The table lists the mean nearest-neighbour distance, lattice parameter b and density of 9 crystals of space group Pm that contain antimony, calculated with PET-OMat-S+D3(BJ) in UPET 0.3.1. Mean atomic masses are taken from the chemical formula rather than from the calculations.

| crystal | mean nearest-neighbour distance (Å) | mean atomic mass (u) | b (Å) | density (g/cm³) |
|---|---|---|---|---|
| Y3Al3Sb2N8 | 2.003 | 44 | 3.3919 | 5.2 |
| Al2Ga2Sb2AsP | 2.466 | 68 | 4.1394 | 4.5 |
| Sb4SeS3I4 | 2.740 | 97 | 4.0577 | 5.5 |
| Bi2SbAsS4I4 | 2.712 | 104 | 4.0320 | 6.0 |
| AlIn3Sb4 | 2.750 | 107 | 4.5519 | 5.3 |
| Sb3AsTe4Se2 | 2.851 | 111 | 4.1672 | 6.4 |
| Bi4Sb3AsTe6Se6 | 2.932 | 126 | 4.1837 | 7.1 |
| InBiSb6Te12 | 3.024 | 129 | 4.2992 | 6.8 |
| BiSbTe2Se | 2.961 | 133 | 4.2532 | 7.1 |

As a rule, though not always, a higher density comes with a higher mean atomic mass. Compare Y3Al3Sb2N8 and Al2Ga2Sb2AsP: the density is higher for Y3Al3Sb2N8 (5.2 g/cm³ as opposed to 4.5 g/cm³), yet the mean atomic mass of Y3Al3Sb2N8 is lower, at 44 u against 68 u. The volume per atom of Al2Ga2Sb2AsP is 25.12 Å³, compared with 14.03 Å³ for Y3Al3Sb2N8. Since density is mean atomic mass divided by volume per atom, this is why Al2Ga2Sb2AsP is the less dense crystal even though its atoms are heavier.

It should be borne in mind that such calculations do not establish whether all of these crystals can be made. Some are only on paper.